### Computed maximum zone-centre phonon frequency without LO shift and band gap for a set of crystals of three elements

What follows is a table of 11 crystals of three elements together with their maximum zone-centre phonon frequency without LO shift and band gap, each value calculated with vdW-DF-C09 in SIESTA.

```
crystal            max. phonon at Γ, no LO shift (cm⁻¹)  band gap (eV)
Cs2HgSe (Heusler)                                  99.7          1.841
AlGa2P3 (Imm2)                                    436.0          1.574
GeSiC2 (P-6m2)                                    928.2          1.159
Pb2TeSe (P3m1)                                    130.5          0.829
AlGa2Sb3 (Imm2)                                   315.4          0.342
AlIn3As4 (P-43m)                                  329.2          0.172
BaPd2Bi2 (P4/mmm)                                 172.4          0.000
Zr3Ti3Hg2 (R32)                                   299.9          0.000
NiPdTe4 (P2/m)                                    231.9          0.000
NbSn3S8 (P-3m1)                                   335.0          0.000
NiAuBi2 (P-3m1)                                   166.4          0.000
```

No clear connection between the maximum zone-centre phonon frequency without LO shift and the band gap can be seen in these results.